The table lists the band gap, surface energy and ionisation energy of 14 films with (110) faces that contain fluorine, all calculated with PBEsol in the unnamed plane-wave code.

```
crystal,crystal structure,film,band gap (eV),surface energy (J/m²),ionisation energy (eV)
Li2VO2F(110),C2/m,7.9 Å,0.5,1.14,3.14
La2SeNF(110),C2/m,15.1 Å,2.1,0.88,4.38
HfNF(110),half-Heusler,12.7 Å,3.2,1.13,5.02
Cs2PtH3F3(110),Fmm2,6.2 Å,2.7,0.15,5.44
KF(110),rock salt,15.0 Å,4.8,0.42,5.64
SrF2(110),fluorite,10.2 Å,5.6,0.58,6.48
Cs3AlF6(110),Fm-3m,9.8 Å,5.1,0.29,6.71
LiF(110),rock salt,15.6 Å,6.2,0.83,7.19
K2NaAlF6(110),Fm-3m,5.7 Å,5.5,0.49,7.34
Cs2SiF6(110),Fm-3m,12.5 Å,6.6,0.16,7.79
CdF2(110),fluorite,3.8 Å,3.3,0.48,7.84
SrGeF6(110),Fm-3m,11.9 Å,4.9,0.52,8.18
K2SiF6(110),Fm-3m,11.4 Å,7.0,0.18,8.32
MgF2(110),rutile,9.8 Å,5.9,0.68,8.77
```

The ionisation energy and the band gap tend to rise together: a higher ionisation energy usually comes with a larger band gap. CdF2(110) and SrF2(110) go against the tendency. With 7.84 eV against 6.48 eV, the ionisation energy of CdF2(110) is higher, while its band gap, 3.3 eV, is smaller than that of SrF2(110), 5.6 eV. K2SiF6(110) has the largest band gap in the table, 7.0 eV, and Li2VO2F(110) has the smallest, at 0.5 eV. With almost equal ionisation energies (7.79 eV and 7.84 eV), Cs2SiF6(110) and CdF2(110) still differ clearly in band gap, at 6.6 eV and 3.3 eV.